# Calculation of mean nearest-neighbour distance and band gap for crystals of space group Pm

The mean nearest-neighbour distance and band gap of 7 crystals of space group Pm have been calculated with vdW-DF-cx, using SIESTA 5.4.2. The results are collected in the following table.

```
crystal	mean nearest-neighbour distance (Å)	band gap (eV)
ZrHf3Si3Ge	2.59	0.000
Ni2IrSi2Ge	2.39	0.000
ZrHfSe3S3	2.46	0.180
Mg4Se3S	2.54	2.860
Rb4ZnHgCl8	2.65	3.118
K4ZnHgCl8	2.62	3.130
Cs4ZnHgCl8	2.70	3.134
```

The band gap does not change in one direction along the series K4ZnHgCl8 3.130 eV, Rb4ZnHgCl8 3.118 eV, Cs4ZnHgCl8 3.134 eV, in which a single element is replaced by the next one down its group. Crystals with a larger mean nearest-neighbour distance tend to have a larger band gap as well. One exception is given by ZrHf3Si3Ge, whose mean nearest-neighbour distance (2.59 Å) is larger than that of ZrHfSe3S3 (2.46 Å) while its band gap (0.000 eV) is smaller than that of ZrHfSe3S3 (0.180 eV). For the 3 entries that contain chlorine, the mean band gap comes to 3.127 eV. The other entries give a mean of 0.760 eV.